### Calculated transverse speed of sound and density of crystals of space group Cm that contain carbon

The following table reports calculated transverse speed of sound and density for 17 crystals of space group Cm that contain carbon, obtained with PET-OMat-S in UPET 0.3.1.

| crystal | transverse speed of sound (km/s) | density (g/cm³) |
|---|---|---|
| Ta2W4C5N | 3.94 | 14.97 |
| NbW2CN2 | 3.30 | 12.22 |
| Ta2Nb2WMoC3N3 | 3.73 | 11.68 |
| Zr2Hf4C5N | 4.01 | 10.68 |
| GePb6C | 0.95 | 8.94 |
| TaNb5C2N4 | 4.26 | 8.44 |
| ZrNb3C2 | 3.01 | 7.30 |
| Nb4C4N | 4.72 | 6.58 |
| Sn5C3 | 2.31 | 6.25 |
| GeSn3C2 | 2.75 | 6.22 |
| Si4GeSnPbC5 | 4.13 | 5.62 |
| Si4GeSn2C5 | 4.57 | 4.85 |
| Si5Ge4PbC2 | 3.35 | 4.82 |
| Si7Sn3C2 | 2.39 | 4.27 |
| Si5Sn2C3 | 3.28 | 4.21 |
| Si4SnC5 | 6.03 | 4.21 |
| Si9C | 5.18 | 2.44 |

Within this set, the transverse speed of sound and the density show no clear relation to each other. The transverse speed of sound of NbW2CN2 (3.30 km/s) is close to that of Si5Ge4PbC2 (3.35 km/s), while the density of NbW2CN2 (12.22 g/cm³) departs clearly from that of Si5Ge4PbC2 (4.82 g/cm³). The mean density is 12.96 g/cm³ among the 3 crystals that contain tungsten and 6.06 g/cm³ among the remaining ones.